## Calculated Fermi velocity and density of states near the Fermi level of crystals of three elements

For 10 crystals of three elements, the Fermi velocity and density of states near the Fermi level were determined by calculation. The method was r2SCAN+SOC and the code was VASP. Structural relaxation was carried out beforehand at the PBE level. The mean atomic mass requires no calculation, as it is fixed by the chemical formula.

```
crystal  structure  mean Fermi velocity (×10⁵ m/s)  DOS within 0.2 eV of the Fermi level (states/eV per atom)  mean atomic mass (u)
AlRu2W     Heusler                             2.2                                                      1.013                 103.2
AlRu2Mo    Heusler                             2.4                                                      0.962                  81.3
NbGe2Sn      P-4m2                             3.5                                                      0.752                  89.2
TaSiGe2      P-4m2                             3.4                                                      0.706                  88.6
HfSiGe2         Pm                             4.4                                                      0.536                  88.0
GaAuBi2     P4/mmm                             7.3                                                      0.514                 171.2
GaTlBi2     P4/mmm                             5.7                                                      0.462                 173.0
ZrSiGe2       Amm2                             4.7                                                      0.422                  66.1
TaWN2        P-6m2                             5.1                                                      0.409                  98.2
TiNbC2      P4/mmm                             6.7                                                      0.309                  41.2
```

On the whole, the data show an inverse tendency, with a lower Fermi velocity mostly found alongside a higher density of states near the Fermi level. GaAuBi2 and TaWN2 run counter to this tendency. The density of states near the Fermi level of GaAuBi2 (0.514 states/eV per atom) exceeds that of TaWN2 (0.409 states/eV per atom), whereas the Fermi velocity of GaAuBi2 (7.3 ×10⁵ m/s) is higher than that of TaWN2 (5.1 ×10⁵ m/s). The highest Fermi velocity in the table belongs to GaAuBi2 (7.3 ×10⁵ m/s), and the lowest to AlRu2W (2.2 ×10⁵ m/s).